This table gives lattice parameter a and density for 13 crystals of the Cu3Au type. The values are not measured. They were calculated with LDA, using VASP 6.6.1.

| crystal | a (Å) | density (g/cm³) |
|---|---|---|
| HfAl3 | 4.0244 | 6.609 |
| Ta3Ge | 4.0390 | 15.511 |
| Mn3Fe | 3.4153 | 9.197 |
| Cr3Ge | 3.5851 | 8.239 |
| MgAu3 | 4.0434 | 15.454 |
| La3Y | 5.0300 | 6.597 |
| TiZn3 | 3.8108 | 7.322 |
| LiIn3 | 4.4167 | 6.773 |
| CaPb3 | 4.8029 | 9.917 |
| TiIr3 | 3.8205 | 18.597 |
| Al3Co | 3.7318 | 4.469 |
| Nb3Ge | 4.0267 | 8.936 |
| V3Ge | 3.7111 | 7.325 |

- The density is highest for TiIr3, at 18.597 g/cm³, and lowest for Al3Co, at 4.469 g/cm³.
- There is no clear trend linking the lattice parameter a to the density in this set of crystals.
- Although HfAl3 and Ta3Ge are almost equal in lattice parameter a (4.0244 Å, 4.0390 Å), they differ clearly in density (6.609 g/cm³, 15.511 g/cm³).

Compared with measurements, LDA usually underestimates volumes slightly and so overestimates densities slightly.